Crystals of space group C2/m that contain oxygen: minimum optical phonon frequency, Debye temperature and longitudinal speed of sound

The minimum optical phonon frequency, Debye temperature and longitudinal speed of sound shown for these 10 crystals of space group C2/m that contain oxygen come from PET-OMat-S calculations run in UPET 0.3.1.

```json
[
  {"crystal": "Ba3MoO6", "min. optical phonon at Γ (cm⁻¹)": 64.68, "elastic Debye temperature (K)": 238.31, "longitudinal speed of sound (km/s)": 4.47},
  {"crystal": "Na2Cu2WO6", "min. optical phonon at Γ (cm⁻¹)": 97.24, "elastic Debye temperature (K)": 381.95, "longitudinal speed of sound (km/s)": 4.70},
  {"crystal": "Ru2PbAs2H2O10", "min. optical phonon at Γ (cm⁻¹)": 42.29, "elastic Debye temperature (K)": 361.08, "longitudinal speed of sound (km/s)": 4.82},
  {"crystal": "Nb2NiSnO8", "min. optical phonon at Γ (cm⁻¹)": 125.34, "elastic Debye temperature (K)": 412.92, "longitudinal speed of sound (km/s)": 5.22},
  {"crystal": "NiSnP2O8", "min. optical phonon at Γ (cm⁻¹)": 123.75, "elastic Debye temperature (K)": 536.30, "longitudinal speed of sound (km/s)": 6.13},
  {"crystal": "TiTa2NbO8", "min. optical phonon at Γ (cm⁻¹)": -77.48, "elastic Debye temperature (K)": 506.37, "longitudinal speed of sound (km/s)": 6.65},
  {"crystal": "VGaO4", "min. optical phonon at Γ (cm⁻¹)": 111.84, "elastic Debye temperature (K)": 504.20, "longitudinal speed of sound (km/s)": 6.74},
  {"crystal": "HfNb3O8", "min. optical phonon at Γ (cm⁻¹)": -182.39, "elastic Debye temperature (K)": 512.86, "longitudinal speed of sound (km/s)": 7.02},
  {"crystal": "Hf2TiVO8", "min. optical phonon at Γ (cm⁻¹)": -77.97, "elastic Debye temperature (K)": 562.82, "longitudinal speed of sound (km/s)": 7.08},
  {"crystal": "Na2CoSiO4", "min. optical phonon at Γ (cm⁻¹)": 174.65, "elastic Debye temperature (K)": 684.23, "longitudinal speed of sound (km/s)": 7.47}
]
```

A higher Debye temperature mostly goes with a higher longitudinal speed of sound. NiSnP2O8 has a higher Debye temperature than VGaO4 (536.30 K against 504.20 K). Its longitudinal speed of sound, at 6.13 km/s, is nevertheless lower than the 6.74 km/s of VGaO4. Phonon frequencies printed with a minus sign are imaginary. They show that the structure cannot remain stable in this form. Whether each of these crystals can be made is not settled by such calculations. Some of them exist only on paper.